Crystals with the rutile structure: elastic constant C11, elastic constant C12, lattice parameter c and density

Below are 6 crystals with the rutile structure with their elastic constant C11, elastic constant C12, lattice parameter c and density. We computed them with SevenNet-0, using SevenNet.

```
crystal	C11 (GPa)	C12 (GPa)	c (Å)	density (g/cm³)
HfO2	245.7	164	3.228	9.2
IrO2	266.9	217	3.185	11.3
GeO2	256.7	135	2.909	5.9
NbO2	294.8	247	2.909	5.7
SiO2	443.5	219	2.695	4.1
SnO2	206.8	137	3.242	6.6
```

In elastic constant C12, GeO2 sits at the bottom with 135 GPa. NbO2 sits at the top with 247 GPa. A higher elastic constant C11 tends to go with a higher elastic constant C12. Not all crystals follow this. GeO2 has a higher elastic constant C11 than HfO2, 256.7 GPa against 245.7 GPa. Its elastic constant C12, 135 GPa, is still lower than the 164 GPa of HfO2. Replacing one element by the next in its group does not move the elastic constant C12 in one direction (SiO2 219 GPa, GeO2 135 GPa, SnO2 137 GPa).